Computed density, Young's modulus and formation energy for crystals of two elements

The table lists the calculated density, Young's modulus and formation energy of 14 crystals of two elements. All values were obtained with PBEsol in CP2K 2026.2.

```
crystal               density (g/cm³)  Young's modulus (GPa)  formation energy (eV/atom)
RbN3 (R-3m)                       2.2                     11                     -0.2222
CaCl2 (fluorite)                  2.5                     38                     -2.4876
Si11Ge3 (R3m)                     3.0                    146                      0.0148
TiAl3 (Cu3Au type)                3.4                    179                     -0.3812
SiGe (wurtzite)                   3.8                    132                      0.0422
Al3Cu (C2/m)                      4.0                    103                     -0.0537
Ta2S5 (C2/m)                      4.2                     39                     -0.7061
WO3 (ReO3 type)                   7.1                    343                     -2.2431
SiPb3 (P-4m2)                     7.3                     23                      0.4190
RhSn2 (fluorite)                  8.4                     77                     -0.1747
NbCd3 (Cu3Au type)                9.2                    137                      0.1200
PtS (P4_2/mmc)                   10.2                     94                     -0.4166
Zn2Pt (antifluorite)             10.6                     52                     -0.2670
In2Pt (antifluorite)             10.8                     84                     -0.4522
```

The Young's modulus does not follow the formation energy in any clear way for these crystals. The Young's modulus ranges from 11 GPa for RbN3 to 343 GPa for WO3.